**Computed ionisation energy, band gap and electron affinity for a set of films that contain nitrogen**

The following table gathers calculated values of the ionisation energy, band gap and electron affinity for 10 films that contain nitrogen. All of them come from PBEsol calculations carried out in SIESTA. These calculations start from structures previously relaxed with r2SCAN.

```
crystal	crystal structure	film	ionisation energy (eV)	band gap (eV)	electron affinity (eV)
ScInN2(11-20)	P3m1	7.1 Å	4.4	1.409	3.0
InAlN2(11-20)	R3m	8.3 Å	5.0	0.825	4.2
InN(10-10)	wurtzite	6.1 Å	5.2	0.786	4.4
AlN(110)	zinc blende	9.3 Å	5.7	2.706	3.0
Ga2PN(11-20)	P3m1	7.0 Å	5.2	1.131	4.1
In3AsPN(11-20)	P3m1	7.9 Å	5.0	0.658	4.4
Sc2AlIn3N6(010)	C2/m	14.4 Å	3.7	0.440	3.2
AlGa2N3(100)	Cmc2_1	4.7 Å	5.4	1.494	3.9
ScGaN2(11-20)	P3m1	8.4 Å	4.2	1.862	2.3
AlGaIn4N6(010)	Cm	10.2 Å	5.1	0.741	4.3
```

On the whole, the band gap is smaller in crystals whose electron affinity is larger, although not in every case. One exception is InAlN2(11-20): its electron affinity of 4.2 eV is larger than that of Sc2AlIn3N6(010) (3.2 eV), but its band gap, 0.825 eV, is larger than the 0.440 eV of Sc2AlIn3N6(010). The 3 crystals that contain scandium have a mean electron affinity of 2.8 eV, the others one of 4.0 eV.